Crystals that contain selenium: formation energy, mean nearest-neighbour distance and band gap

For 7 crystals that contain selenium, the formation energy, mean nearest-neighbour distance and band gap were calculated in VASP at the r2SCAN level and are listed in the table.

<table>
<tr><th>crystal</th><th>formation energy (eV/atom)</th><th>mean nearest-neighbour distance (Å)</th><th>band gap (eV)</th></tr>
<tr><td>Hg8Te6SeS (Pmm2)</td><td>−0.188</td><td>2.7361</td><td>0.000</td></tr>
<tr><td>V2Se5 (I4/mmm)</td><td>−0.241</td><td>2.3184</td><td>0.000</td></tr>
<tr><td>GeSn5Se6 (C2/m)</td><td>−0.356</td><td>2.9145</td><td>0.000</td></tr>
<tr><td>In5CuSe4S4 (Cmm2)</td><td>−0.675</td><td>2.4620</td><td>0.451</td></tr>
<tr><td>MgPb2Te2Se (I4/mmm)</td><td>−0.678</td><td>2.8668</td><td>1.008</td></tr>
<tr><td>LiInSe2 (I4/mcm)</td><td>−0.874</td><td>2.7655</td><td>1.803</td></tr>
<tr><td>K6TaNbSe8 (R3)</td><td>−1.327</td><td>2.7515</td><td>2.177</td></tr>
</table>

The formation energy mostly runs against the band gap. A crystal whose band gap is larger usually has a lower formation energy. The formation energy is highest for Hg8Te6SeS and lowest for K6TaNbSe8, with values of −0.188 eV/atom and −1.327 eV/atom.